# The minimum optical phonon frequency and density of crystals that contain sulfur

What follows is a table of 7 crystals that contain sulfur. The minimum optical phonon frequency and density given for each were calculated in VASP with PBEsol.

| crystal | min. optical phonon at Γ (cm⁻¹) | density (g/cm³) |
|---|---|---|
| BeS2 (Cccm) | 120 | 1.96 |
| LiInS2 (I-42d) | 83 | 3.45 |
| KMnAgS2 (I-4m2) | 67 | 4.05 |
| Ga2CuPS2 (I-4m2) | 77 | 4.36 |
| CdSnS2 (P4/mmm) | 51 | 5.68 |
| Sb2TeS2 (I4/mmm) | -63 | 5.88 |
| Gd2SO2 (I4/mmm) | 66 | 7.45 |

On the whole, the density is lower where the minimum optical phonon frequency is higher. This is a tendency, not a strict law. One departure from the rule is found in Ga2CuPS2, whose minimum optical phonon frequency of 77 cm⁻¹ is higher than the 67 cm⁻¹ of KMnAgS2, while its density of 4.36 g/cm³ is higher than the 4.05 g/cm³ of KMnAgS2.

The reader should read any negative entry in the table as an imaginary frequency, and an imaginary frequency means that the structure, as given, is not stable.